**Calculated band gap and mean nearest-neighbour distance of sheets that contain sulfur**

The table below lists the band gap and mean nearest-neighbour distance of 17 sheets that contain sulfur. All values were calculated with optB88-vdW in CP2K.

```
crystal,form,band gap (eV),mean nearest-neighbour distance (Å)
VWS4,single layer,0.000,2.3794
ReWS4,single layer,0.000,2.4036
WS2,4 layers,1.151,2.4273
W3SeS5,single layer,1.808,2.4365
W2SeS3,2 layers,1.139,2.4425
TaS2,2 layers,0.000,2.4830
NbS2,3 layers,0.000,2.4885
NbPtSnSe2S4,single layer,0.000,2.5127
Pt4Te3SeS4,single layer,0.980,2.5327
HfS2,3 layers,1.300,2.5405
NbPtSnSe4S2,single layer,0.000,2.5432
MoTeS,"parallel, S over Te",0.000,2.5509
ZrHfS4,2 layers,1.119,2.5545
InS,"turned 180°, S over S",1.232,2.5623
NbPtSnSe5S,single layer,0.000,2.5634
ZrSnS4,3 layers,0.000,2.5802
ZrNbTe2S2,single layer,0.000,2.6329
```

For these crystals, the band gap does not follow the mean nearest-neighbour distance in any clear way.